**Young's modulus, lattice parameter a and elastic constant C12 in a set of crystals of space group P4/nmm**

For this part of the report we calculated the Young's modulus, lattice parameter a and elastic constant C12 of 12 crystals of space group P4/nmm using PET-MAD-S 1.6+D3(BJ) in UPET, and the results are collected in the table.

```
crystal,Young's modulus (GPa),a (Å),C12 (GPa)
YScN2,322.85,3.33,75.73
HfSiSe,177.74,3.56,71.13
ZrSiSe,160.17,3.60,65.68
BaZnPF,88.28,4.12,26.92
NaAgSe,34.66,4.59,24.05
BaZnAsF,78.52,4.20,21.21
NaLiSe,49.66,4.46,19.64
BaZnSbF,65.61,4.41,17.43
KNaSe,28.18,5.05,14.63
BaLiTeF,63.36,4.46,14.56
KAgTe,34.10,4.73,10.08
BaPbF4,41.34,4.53,0.80
```

Crystals with a larger lattice parameter a mostly have a lower Young's modulus. Of all the crystals in the table, YScN2 has the highest Young's modulus (322.85 GPa) and KNaSe the lowest (28.18 GPa).

The 3 crystals that contain sodium have a mean Young's modulus of 37.50 GPa, compared with 114.66 GPa for the others. The Young's modulus falls steadily along BaZnPF 88.28 GPa, BaZnAsF 78.52 GPa, BaZnSbF 65.61 GPa, where one element moves down its group of the periodic table.